Computed mean nearest-neighbour distance and band gap for a set of films with (001) faces that contain oxygen

For 16 films with (001) faces that contain oxygen, the table reports the mean nearest-neighbour distance and band gap. All entries come from PBEsol calculations that we run in VASP.

```
crystal	crystal structure	film	mean nearest-neighbour distance (Å)	band gap (eV)
Mg4Sb2O(001)	I4/mmm	14.4 Å	2.4013	0.00
Sr2VO4(001)	I4/mmm	6.3 Å	2.1211	0.00
Mg3Cu2O5(001)	–	10 Å, Cu at the surface	2.1044	0.00
AgO(001)	I4_1/a	6.9 Å	2.0797	0.00
TaFeO4(001)	P2_1/c	5.1 Å	1.8746	0.21
MnO2(001)	Pnma	4.6 Å	1.8146	0.50
TiMoN2O2(001)	C2/m	12.6 Å	1.8404	1.33
GeSnO4(001)	P-42_1m	6.1 Å	1.8179	1.34
NaSbO2(001)	C2/c	6.6 Å	2.0659	1.52
Al2Ga2SiO8(001)	C2/m	7.4 Å	1.8001	1.66
Zr2N2O(001)	Pnma	8.4 Å	2.0357	1.68
BaCeO3(001)	Pnma	9.3 Å	2.2601	1.97
HfSO(001)	P2_13	11.3 Å	2.1558	2.08
SrO(001)	rock salt	15.4 Å	2.5120	2.59
TeO2(001)	P4_32_12	7.4 Å	1.8993	3.32
LaNbO4(001)	I4_1/a	8.6 Å	1.9502	3.92
```

Of all entries, SrO(001) shows the largest mean nearest-neighbour distance, at 2.5120 Å, while Al2Ga2SiO8(001) shows the smallest mean nearest-neighbour distance, at 1.8001 Å. The entries do not reveal a consistent dependence of the mean nearest-neighbour distance on the band gap.